**Crystals that contain indium compared by band gaps**

For 11 crystals that contain indium, the band gaps were computed at the HSE06 level with VASP 6.6.1. The table gives the results. All crystals entered the calculations in structures previously relaxed with r2SCAN. The mean atomic mass is not a result of the calculations. It follows directly from the formula.

```json
[
  {"crystal": "InBAsP", "structure": "R3m", "band gap (eV)": 0.00, "mean atomic mass (u)": 58},
  {"crystal": "In5As4P", "structure": "Imm2", "band gap (eV)": 0.55, "mean atomic mass (u)": 90},
  {"crystal": "AlGaIn2BSb5", "structure": "C2", "band gap (eV)": 0.61, "mean atomic mass (u)": 95},
  {"crystal": "AlGa2InPN3", "structure": "Cm", "band gap (eV)": 0.63, "mean atomic mass (u)": 44},
  {"crystal": "AlIn3Sb2P2", "structure": "C2", "band gap (eV)": 0.70, "mean atomic mass (u)": 85},
  {"crystal": "AlGaIn2Sb4", "structure": "Pmm2", "band gap (eV)": 0.78, "mean atomic mass (u)": 102},
  {"crystal": "InAlN2", "structure": "P3m1", "band gap (eV)": 1.72, "mean atomic mass (u)": 42},
  {"crystal": "AlGaIn2P4", "structure": "P-42m", "band gap (eV)": 2.07, "mean atomic mass (u)": 56},
  {"crystal": "Sc3Al3Ga2In3BN12", "structure": "P3", "band gap (eV)": 2.37, "mean atomic mass (u)": 37},
  {"crystal": "Al3InN4", "structure": "Amm2", "band gap (eV)": 3.17, "mean atomic mass (u)": 31},
  {"crystal": "Li2AlInSeS3", "structure": "P1", "band gap (eV)": 3.77, "mean atomic mass (u)": 41}
]
```

Li2AlInSeS3 reaches the largest band gap in the table (3.77 eV), while InBAsP has the smallest (0.00 eV). As the mean atomic mass grows, the band gap tends to fall, though not in every case. Compare AlGaIn2Sb4 and InBAsP: the mean atomic mass is 102 u for AlGaIn2Sb4 and 58 u for InBAsP, while the band gap is 0.78 eV and 0.00 eV. Against the tendency, the band gap of AlGaIn2Sb4 is larger. Crystals that contain phosphorus (5 in the table) reach a mean band gap of 0.79 eV, compared with 2.07 eV for the rest.